This table gives the density of states near the Fermi level and distance to the site's neighbours of 14 point defects in crystals that contain niobium, as obtained from PBE calculations carried out in CP2K 2026.2.

\begin{tabular}{lrrrr}
\hline
crystal & crystal structure & defect & DOS within 0.4 eV of the Fermi level (states/eV per atom) & mean distance to neighbours (Å) \\
\hline
Nb4InC3 & P6\_3/mmc & 25\% Zn & 0.29 & 3.0303 \\
NbSbSe4 & – & 16.7\% Pb, sheet & 0.29 & 3.0033 \\
Nb3Al & Pm-3n & 12.5\% Mg & 1.29 & 2.9775 \\
NbSb2 & C2/m & 8.33\% W & 0.28 & 2.9438 \\
NbMoS4 & – & 25\% Bi, sheet & 0.36 & 2.7178 \\
ZrTi2NbSi4 & Pm & 6.25\% Ge & 0.45 & 2.6658 \\
NbWS4 & – & 4.17\% P, sheet & 0.47 & 2.4394 \\
NbNiSi & half-Heusler & 25\% Co & 0.70 & 2.4394 \\
TaNb4N5 & Amm2 & 10\% F & 0.20 & 2.3719 \\
Ta2NbN3 & P-6m2 & S-doped, cell of 24 atoms & 0.11 & 2.3501 \\
ZrNbCN & R3m & 25\% B & 0.34 & 2.2806 \\
Ta4NbN5 & Amm2 & 20\% O & 0.26 & 2.2726 \\
Ta4NbC5 & R-3m & 8.33\% Hf & 0.31 & 2.2605 \\
TiNbN2 & P3m1 & 25\% C & 0.67 & 2.0349 \\
\hline
\end{tabular}

The distance to the site's neighbours ranges from 2.0349 Å for TiNbN2 with 25% C to 3.0303 Å for Nb4InC3 with 25% Zn. For these crystals, the density of states near the Fermi level and the distance to the site's neighbours appear to vary independently of each other. For the 5 crystals that contain nitrogen, the mean distance to the site's neighbours comes to 2.2620 Å. The other crystals give a mean of 2.7198 Å.